For 10 crystals of four elements, the density of states near the Fermi level and mean nearest-neighbour distance were computed with PBEsol, using VASP 6.6.1. The results are given in the table.

```
crystal      structure  DOS within 0.2 eV of the Fermi level (states/eV per atom)  mean nearest-neighbour distance (Å)
InBSbN            Pmm2                                                      0.253                                1.973
Al2GaSbN4        P-42m                                                      0.300                                1.972
HfNb3WC5           R3m                                                      0.306                                2.213
GaInSbP           P4mm                                                      0.343                                2.592
Li2VCoS4          C2/m                                                      0.406                                2.343
Na2TaOsO6          R-3                                                      0.437                                2.049
Ta4GeSnC4         Imm2                                                      0.628                                2.120
Co2NiPd3Si3         Pm                                                      0.678                                2.294
InCuAgRu          Pmmm                                                      0.740                                2.716
TaCoNiRu          Pmmm                                                      0.903                                2.609
```

Crystals with a higher density of states near the Fermi level mostly have a larger mean nearest-neighbour distance as well, though this is a tendency and not a strict rule. Ta4GeSnC4 and GaInSbP go against this trend. Ta4GeSnC4 has the higher density of states near the Fermi level of the two (0.628 states/eV per atom against 0.343 states/eV per atom), yet its mean nearest-neighbour distance (2.120 Å) is smaller than that of GaInSbP (2.592 Å). InCuAgRu has the largest mean nearest-neighbour distance in the table (2.716 Å), and Al2GaSbN4 the smallest (1.972 Å).